**Crystals with the rock-salt structure and their calculated density, density of states near the Fermi level and lattice parameter a**

For 13 crystals with the rock-salt structure we calculated the density, density of states near the Fermi level and lattice parameter a with PW91, using SIESTA 5.4.2, and the results are collected in the table below. Unlike the other columns, the mean atomic mass comes straight from the chemical formula and was not calculated.

| crystal | density (g/cm³) | mean atomic mass (u) | DOS within 0.2 eV of the Fermi level (states/eV per atom) | a (Å) |
|---|---|---|---|---|
| YSb | 5.866 | 105.33 | 0.143 | 6.20 |
| LaS | 5.508 | 85.48 | 0.588 | 5.91 |
| ScAs | 4.809 | 59.94 | 0.131 | 5.49 |
| LuS | 8.796 | 103.52 | 0.422 | 5.39 |
| ScS | 3.607 | 38.51 | 0.538 | 5.21 |
| LaO | 7.427 | 77.45 | 0.506 | 5.17 |
| NbP | 6.246 | 61.94 | 0.775 | 5.09 |
| PdSi | 6.827 | 67.25 | 0.524 | 5.08 |
| BAs | 5.628 | 42.87 | 0.397 | 4.66 |
| HfC | 12.566 | 95.25 | 0.141 | 4.65 |
| TiB | 4.189 | 29.34 | 0.609 | 4.53 |
| ScN | 4.258 | 29.48 | 0.021 | 4.51 |
| VN | 6.143 | 32.47 | 0.871 | 4.13 |

At one end of the range sits YSb, whose lattice parameter a is 6.20 Å, and at the other end sits VN, with 4.13 Å. The mean atomic mass tends to follow the lattice parameter a, being higher for most crystals whose lattice parameter a is larger. A counterexample is ScAs, whose lattice parameter a (5.49 Å) is larger than that of HfC (4.65 Å) but whose mean atomic mass (59.94 u) is lower than the value for HfC (95.25 u). ScS and LaO have nearly the same lattice parameter a (5.21 Å and 5.17 Å), yet their mean atomic mass differs clearly, 38.51 u against 77.45 u. For the 3 crystals that contain sulfur, the mean lattice parameter a comes to 5.50 Å, and for the rest it comes to 4.95 Å.